### Crystals of space group P4/mmm: volume per atom and c-axis phonon-limited resistivity at 300 K

For 8 crystals of space group P4/mmm I ran PBEsol calculations in the unnamed plane-wave code. The table shows the resulting volume per atom and c-axis phonon-limited resistivity at 300 K.

| crystal | volume per atom (Å³) | c-axis phonon-limited resistivity at 300 K (μΩ cm) |
|---|---|---|
| TaMo7 | 15.6 | 7.2 |
| WMo2 | 15.4 | 6.3 |
| MgPt2W | 15.3 | 15.4 |
| Ti5Cu3 | 14.6 | 43.0 |
| Ti5Ru3 | 14.6 | 55.9 |
| PtRh | 14.3 | 5.8 |
| Zr4CN3 | 12.0 | 14.7 |
| ScHfN2 | 11.2 | 9.1 |

TaMo7 has the largest volume per atom in the table at 15.6 Å³, and ScHfN2 has the smallest volume per atom at 11.2 Å³. As far as I can tell, the c-axis phonon-limited resistivity at 300 K doesn't follow the volume per atom here, in either direction.